**Crystals of space group P-6m2 that contain selenium: degree of spin polarisation near the Fermi level, lattice parameter a and formation energy**

For 10 crystals of space group P-6m2 that contain selenium, degree of spin polarisation near the Fermi level, lattice parameter a and formation energy were calculated with rev-vdW-DF2 using VASP. The results are given below.

```
crystal    degree of spin polarisation (%)  a (Å)  formation energy (eV/atom)
Mn2SeSO                               40.8   3.26                     -0.8481
VMoSe4                                28.3   3.31                     -0.6996
FeSbSe4                               27.6   3.56                     -0.0446
VTeSe                                 24.1   3.44                     -0.4797
VReTe2Se2                             24.0   3.48                     -0.1855
VPtTe2Se2                             23.8   3.60                     -0.1258
NbVSe4                                22.0   3.40                     -0.7917
NbFeSe4                               15.4   3.39                     -0.5505
VReSe4                                 7.4   3.34                     -0.4242
NbVTe2Se2                              4.4   3.51                     -0.5805
```

Crystals with a larger lattice parameter a tend to have a higher formation energy as well. The tendency does not hold for NbVTe2Se2 compared with VReSe4. With lattice parameter a values of 3.51 Å and 3.34 Å, their formation energies are -0.5805 eV/atom and -0.4242 eV/atom, so the formation energy of NbVTe2Se2 is lower.

Calculations of this type leave open whether these crystals can all be made. Some of them have so far existed only on paper.